Crystals that contain phosphorus compared by formation energies

We calculated the formation energies of 8 crystals that contain phosphorus with PBE, using CP2K, and collect the values below. No calculation was needed for the mean atomic mass, which follows from the formula.

| crystal | structure | formation energy (eV/atom) | mean atomic mass (u) |
|---|---|---|---|
| Ba3BiP | P6_3/mmc | -0.9097 | 130.39 |
| PtSn3P2 | P1 | -0.1954 | 102.19 |
| In3AsP2 | C222 | -0.2602 | 80.22 |
| Al2In5As6P | Imm2 | -0.3072 | 79.18 |
| AlGaIn2As3P | R3m | -0.3188 | 72.76 |
| AlGa2In3As3P3 | P31c | -0.2875 | 69.05 |
| AlGa5PN5 | Cm | -0.4889 | 39.72 |
| NaAl2P | P6_222 | -0.0860 | 26.98 |

Knowing the formation energy of a crystal here says little about its mean atomic mass. NaAl2P reaches the highest formation energy in the table (-0.0860 eV/atom), while Ba3BiP has the lowest (-0.9097 eV/atom).